This page gives calculated Debye temperature, Young's modulus, elastic constant C33 and formation energy for 6 crystals of space group P3m1. The calculations were done in VASP 6.6.1 at the r2SCAN level.

```
crystal	elastic Debye temperature (K)	Young's modulus (GPa)	C33 (GPa)	formation energy (eV/atom)
AlIn3Sb3N	183.8	41.85	109	0.05
Hg4TeSe3	137.4	35.40	77	-0.21
Al3BiSbAs	284.6	82.45	116	-0.24
In3SbP2	256.1	73.00	111	-0.27
AlInAs2	306.0	89.29	139	-0.48
SrAlSiH	464.2	105.85	72	-0.53
```

On the whole, the Young's modulus and the formation energy move in opposite directions: a higher Young's modulus tends to come with a lower formation energy. AlIn3Sb3N and Hg4TeSe3 do not follow this. The Young's modulus of AlIn3Sb3N is higher (41.85 GPa versus 35.40 GPa), but its formation energy of 0.05 eV/atom is higher than the -0.21 eV/atom of Hg4TeSe3.